**Band gap, electron affinity and ionisation energy of films with (010) faces**

In this section I turn to 11 films with (010) faces. Their band gap, electron affinity and ionisation energy, as listed below, come from calculations with PBE+D4 that I carried out in CP2K. Before these calculations, I relaxed the structures with a different method, PBEsol.

| crystal | crystal structure | film | band gap (eV) | electron affinity (eV) | ionisation energy (eV) |
|---|---|---|---|---|---|
| Cs2BrClO6(010) | Cm | 9.6 Å | 4.2 | 2.303 | 6.49 |
| Si2N2O(010) | Cmc2_1 | 5.5 Å | 2.6 | 3.752 | 6.39 |
| KLaC2O6(010) | Cm | 5.2 Å | 4.2 | 2.059 | 6.24 |
| Na2CuF4(010) | P2_1/c | 4.6 Å | 3.0 | 2.927 | 5.90 |
| CsCNO(010) | Pnma | 9.6 Å | 4.4 | 1.022 | 5.46 |
| Al2In3As4N(010) | R3m | 4.0 Å | 1.7 | 3.721 | 5.41 |
| Au2S3(010) | Fdd2 | 7.1 Å | 0.4 | 4.813 | 5.25 |
| Al2InAs2P(010) | Cm | 6.1 Å | 0.4 | 4.785 | 5.22 |
| AlGa3Sb4(010) | Cm | 8.7 Å | 0.6 | 3.952 | 4.57 |
| BaGa2As2(010) | P2_1/c | 19.7 Å | 0.9 | 2.656 | 3.52 |
| LaSi(010) | Pnma | 4.0 Å | 0.2 | 2.315 | 2.49 |

- The electron affinity ranges from 1.022 eV for CsCNO(010) to 4.813 eV for Au2S3(010).
- I find that band gap and electron affinity tend to move in opposite directions: where the band gap is larger, the electron affinity is usually smaller.
- Consider Si2N2O(010) and LaSi(010). The band gap is 2.6 eV for Si2N2O(010) and 0.2 eV for LaSi(010), so Si2N2O(010) has the larger band gap. Its electron affinity, however, is larger: 3.752 eV, as against 2.315 eV.
- If I take only the 3 crystals that contain aluminium, the mean electron affinity comes to 4.153 eV. The remaining crystals give a mean of 2.731 eV.